### Point defects in crystals that contain zinc: calculated change in volume per atom and gap between filled and empty levels

Here we look at 10 point defects in crystals that contain zinc. Their change in volume per atom and gap between filled and empty levels, given in the table, come from calculations with HSE06 carried out in the unnamed code.

| crystal | crystal structure | defect | change in volume (%) | gap between filled and empty levels (eV) |
|---|---|---|---|---|
| ZnSiO3 | R-3 | 25% Sn | 7.022 | 5.0 |
| ZnGa2O4 | spinel | Cd-doped, cell of 56 atoms | 1.275 | 4.2 |
| ZnAl2O4 | spinel | 25% Se | 3.737 | 3.3 |
| Mg2ZnSe2S | Cmc2_1 | Hg-doped, cell of 48 atoms | 1.050 | 3.3 |
| ZnGa2S4 | P-42m | As-doped, cell of 28 atoms | 1.563 | 1.5 |
| ZnSnP2 | I-42d | 10% Te | 2.478 | 1.1 |
| Cu2ZnSnSe4 | I-42m | 12.5% Ge | 0.276 | 0.0 |
| ZnCd6Se3S4 | R3m | As-doped, cell of 42 atoms | 0.579 | 0.0 |
| ZnGeP2 | I-42d | Se-doped, cell of 32 atoms | 1.355 | 0.0 |
| Zn3P2 | P4_2/nmc | Ag-doped, cell of 40 atoms | 0.252 | 0.0 |

If we split the table, the 3 crystals that contain oxygen come to a mean gap between filled and empty levels of 4.2 eV, and the remaining ones to 0.8 eV. As a rule, though not without exceptions, a larger change in volume per atom goes together with a larger gap between filled and empty levels in this table. A case that runs against it is ZnSnP2 with 10% Te, whose change in volume per atom of 2.478 % exceeds the 1.275 % of Cd-doped ZnGa2O4, while its gap between filled and empty levels of 1.1 eV is smaller than the value for Cd-doped ZnGa2O4, 4.2 eV.